Computed minimum direct gap, mean nearest-neighbour distance and density of crystals of three elements

We run SCAN calculations in VASP 6.6.1 on 9 crystals of three elements and collect their minimum direct gap, mean nearest-neighbour distance and density in the table below. We work out the mean atomic mass from the formula, so it isn't a result of the calculations.

| crystal | structure | mean atomic mass (u) | minimum direct gap (eV) | mean nearest-neighbour distance (Å) | density (g/cm³) |
|---|---|---|---|---|---|
| LiNbO3 | Cmcm | 30 | 3.63 | 1.9147 | 3.48 |
| Zr2Si3C5 | P3m1 | 33 | 1.13 | 1.9564 | 4.28 |
| InCuO2 | P6_3/mmc | 53 | 1.20 | 1.9187 | 6.39 |
| Sr2HfO4 | I4/mmm | 60 | 4.36 | 2.1553 | 6.59 |
| Zn2SeS | P-4m2 | 60 | 2.14 | 2.3663 | 4.80 |
| Ba2ZrO4 | I4/mmm | 61 | 3.78 | 2.2606 | 6.00 |
| Cs2PtF6 | P-3m1 | 64 | 3.36 | 2.2069 | 5.80 |
| B2BiAs | P-4m2 | 76 | 0.95 | 2.1785 | 7.49 |
| Pb5Se4S | R3m | 138 | 1.36 | 2.8193 | 6.30 |

Mean nearest-neighbour distance and mean atomic mass tend to move together here: a larger mean nearest-neighbour distance usually comes with a higher mean atomic mass. One exception shows up with Zn2SeS and B2BiAs: Zn2SeS has the larger mean nearest-neighbour distance (2.3663 Å against 2.1785 Å), and still its mean atomic mass is lower, 60 u against 76 u. Of all these crystals, LiNbO3 shows the smallest mean nearest-neighbour distance at 1.9147 Å, while Pb5Se4S reaches 2.8193 Å, the largest mean nearest-neighbour distance here.